This entry recorded the elastic constant C11 and volume per atom of 9 crystals that contain molybdenum. All values were calculated at the MACE-MPA-0 level with MACE.

| crystal | C11 (GPa) | volume per atom (Å³) |
|---|---|---|
| InMo4Se8 (F-43m) | 110.9 | 21.825 |
| TiCuMo (half-Heusler) | 107.2 | 17.602 |
| MoSiSn (P3_212) | 252.1 | 16.254 |
| TiMo3 (R-3m) | 362.6 | 15.870 |
| CoPtMo6 (Pm-3) | 436.9 | 15.239 |
| NbNiMo2 (Heusler) | 241.9 | 15.049 |
| TiMoC (P3m1) | 456.6 | 12.315 |
| HfTiMoN3 (I4mm) | 469.5 | 10.716 |
| HfMo5N6 (P-31m) | 551.7 | 10.348 |

The elastic constant C11 ranged from 107.2 GPa for TiCuMo to 551.7 GPa for HfMo5N6. The table showed a tendency for crystals of larger volume per atom to have a lower elastic constant C11.

Compared with NbNiMo2, TiMo3 had a larger volume per atom, 15.870 Å³ against 15.049 Å³, but a higher elastic constant C11, 362.6 GPa against 241.9 GPa, contrary to the tendency. The volume per atom was almost equal for CoPtMo6 (15.239 Å³) and NbNiMo2 (15.049 Å³), whereas the elastic constant C11 was distinctly different (436.9 GPa and 241.9 GPa).